# Calculated mean nearest-neighbour distance and refractive index of crystals of space group C2/m

This table contains mean nearest-neighbour distance and refractive index of 12 crystals of space group C2/m, computed at the r2SCAN level with the unnamed plane-wave code.

| crystal | mean nearest-neighbour distance (Å) | long-wavelength refractive index |
|---|---|---|
| Al2Ga2SiO8 | 1.77 | 1.8 |
| Si3GeO8 | 1.77 | 1.9 |
| SnO2 | 1.99 | 1.9 |
| TaGaO4 | 1.89 | 2.0 |
| LaNbO4 | 1.99 | 2.0 |
| Ba2Ag2O3 | 2.16 | 2.1 |
| LaYO3 | 2.29 | 2.1 |
| KTlO | 2.45 | 2.1 |
| YIn2Cu3O6 | 1.92 | 2.2 |
| ThCN | 1.99 | 2.6 |
| Sc2S3 | 2.51 | 2.7 |
| Sr2Sb2S3O2 | 2.33 | 2.8 |

Where the refractive index is higher, the mean nearest-neighbour distance is usually larger too. An exception is seen for ThCN and LaYO3: ThCN has the higher refractive index of the two (2.6 against 2.1), yet its mean nearest-neighbour distance is smaller (1.99 Å against 2.29 Å).